The table below lists the mean nearest-neighbour distance and formation energy of 6 crystals of space group Fdd2, all calculated at the SevenNet-0 level with SevenNet.

\begin{tabular}{lrr}
\hline
crystal & mean nearest-neighbour distance (Å) & formation energy (eV/atom) \\
\hline
Ba6SiGeI4 & 3.3965 & -1.30 \\
Cs2Se & 3.5182 & -1.01 \\
Sr3P4 & 2.5992 & -0.98 \\
Sr3As4 & 2.7836 & -0.95 \\
TiSiGe & 2.6067 & -0.51 \\
BaMnCoGe2 & 2.5891 & -0.29 \\
\hline
\end{tabular}

In most cases, the crystal with the larger mean nearest-neighbour distance of a given pair is the one with the lower formation energy. Compare Cs2Se with Ba6SiGeI4: the mean nearest-neighbour distance is larger for Cs2Se (3.5182 Å, against 3.3965 Å), whereas the formation energy is higher (-1.01 eV/atom, against -1.30 eV/atom).